# Crystals that contain gallium and their band gaps

We calculated the band gaps of 13 crystals that contain gallium with HSE06@PBE, using GPAW, and collected the results in the table. The structures used here come from an earlier relaxation with r2SCAN, a different method. You can get the mean atomic mass from the formula alone, without any calculation of the crystal.

```
crystal     structure  band gap (eV)  mean atomic mass (u)
Al2Ga2SnO8       C2/m          4.800                    34
Ga3AlN4            Cm          3.747                    37
Ga2CdO4        spinel          3.239                    45
LuGaO3            R3m          2.834                    59
AlGaInN3           Cm          2.404                    42
Al5Ga3As8          P1          2.058                    59
AlGa4InN6        P3m1          2.001                    42
GaAlAs2         P-4m2          1.768                    62
Al3GaSe6           Cm          1.661                    62
GaAlAs2           R3m          1.614                    62
GaBAsP            R3m          1.375                    47
Al5GaSb2P4         Cm          1.262                    48
GaIn3As2P2         Cm          0.848                    78
```

Al2Ga2SnO8 has the largest band gap, 4.800 eV, and GaIn3As2P2 the smallest, 0.848 eV. Where the band gap is larger, the mean atomic mass is usually lower. One pair that goes against it is GaAlAs2 (P-4m2) (band gap 1.768 eV, mean atomic mass 62 u) and Al5GaSb2P4 (band gap 1.262 eV, mean atomic mass 48 u). GaAlAs2 (P-4m2) has the larger band gap, yet its mean atomic mass is higher. The same happens with LuGaO3 and AlGa4InN6: the band gap of LuGaO3 is larger (2.834 eV against 2.001 eV), but its mean atomic mass of 59 u is higher than the 42 u of AlGa4InN6. The 3 crystals that contain oxygen have a mean band gap of 3.624 eV, the others one of 1.874 eV.